**Table of electron affinity and band gap for films with (001) faces**

The data cover 9 films with (001) faces. For each one the table gives the electron affinity and band gap. We calculated them with LDA, using VASP.

```
crystal	crystal structure	film	electron affinity (eV)	band gap (eV)
TaNO(001)	P2_1/c	5.1 Å	5.319	1.84
TiO2(001)	I4_1/amd	14.2 Å	5.139	1.36
SiO2(001)	P4_32_12	8.6 Å	4.535	3.61
PbS(001)	–	15 Å, Pb at the surface	3.862	0.56
SrCa2S3(001)	–	9 Å, Ca at the surface	2.977	2.28
SrS(001)	–	9 Å, Sr at the surface	2.466	2.24
MgO(001)	rock salt	8.3 Å	1.792	3.72
CaO(001)	rock salt	14.2 Å	1.264	3.13
RbF(001)	rock salt	13.7 Å	0.899	5.18
```

The electron affinity is largest for TaNO(001) and smallest for RbF(001). The values are 5.319 eV and 0.899 eV. Sorting by electron affinity roughly reverses the order by band gap. Crystals with a larger electron affinity mostly have a smaller band gap. Compare SiO2(001) and SrS(001). SiO2(001) has the larger electron affinity, 4.535 eV against 2.466 eV. But its band gap is larger, 3.61 eV against 2.24 eV.